## Crystals that contain nickel, calculated volume per atom, density of states near the Fermi level and formation energy

I calculated the volume per atom, density of states near the Fermi level and formation energy for 12 crystals that contain nickel with vdW-DF-cx, using SIESTA, and list the results below. The mean atomic mass needs no calculation. I derived it from the formula of each crystal.

<table>
<tr><th>crystal</th><th>structure</th><th>volume per atom (Å³)</th><th>DOS within 0.2 eV of the Fermi level (states/eV per atom)</th><th>formation energy (eV/atom)</th><th>mean atomic mass (u)</th></tr>
<tr><td>SrTiNi2P2</td><td>R3m</td><td>17.004</td><td>0.381</td><td>-0.7910</td><td>52</td></tr>
<tr><td>Al6Co2Ni</td><td>P-3m1</td><td>15.122</td><td>0.616</td><td>-0.3009</td><td>38</td></tr>
<tr><td>NiIrGe2</td><td>P2_1/m</td><td>14.820</td><td>0.303</td><td>-0.2615</td><td>99</td></tr>
<tr><td>CaNi2</td><td>cubic Laves</td><td>14.659</td><td>0.874</td><td>-0.1441</td><td>52</td></tr>
<tr><td>Zn3Ni3Sn2</td><td>Pmm2</td><td>14.583</td><td>0.433</td><td>-0.0475</td><td>76</td></tr>
<tr><td>Zn3In2Ni3</td><td>Pmm2</td><td>14.330</td><td>0.511</td><td>-0.0355</td><td>75</td></tr>
<tr><td>NiPtMo2</td><td>Pmmm</td><td>13.991</td><td>0.843</td><td>-0.1540</td><td>111</td></tr>
<tr><td>Ni2W3</td><td>P4/mmm</td><td>13.680</td><td>0.814</td><td>0.0957</td><td>134</td></tr>
<tr><td>NiPdPtRu</td><td>Pmmm</td><td>13.528</td><td>1.534</td><td>0.1429</td><td>115</td></tr>
<tr><td>FeNiPdPt</td><td>Pmmm</td><td>13.191</td><td>0.864</td><td>-0.1170</td><td>104</td></tr>
<tr><td>NiCu6Pt</td><td>P4/mmm</td><td>11.790</td><td>0.474</td><td>-0.0472</td><td>79</td></tr>
<tr><td>FeNi</td><td>CsCl type</td><td>11.209</td><td>1.607</td><td>0.0952</td><td>57</td></tr>
</table>

- At the top end of formation energy is NiPdPtRu with 0.1429 eV/atom. At the bottom end is SrTiNi2P2 with -0.7910 eV/atom.
- Where the volume per atom is larger, the formation energy tends to be lower.
- The tendency does not hold for Zn3In2Ni3 and FeNiPdPt. Although Zn3In2Ni3 has the larger volume per atom, 14.330 Å³ compared with 13.191 Å³, its formation energy of -0.0355 eV/atom is higher than the -0.1170 eV/atom of FeNiPdPt.
- There is a further exception in my results. For Ni2W3 I obtain a volume per atom of 13.680 Å³ and a formation energy of 0.0957 eV/atom, whereas for NiCu6Pt the values are 11.790 Å³ and -0.0472 eV/atom. So Ni2W3 has the larger volume per atom, yet its formation energy is higher than that of NiCu6Pt.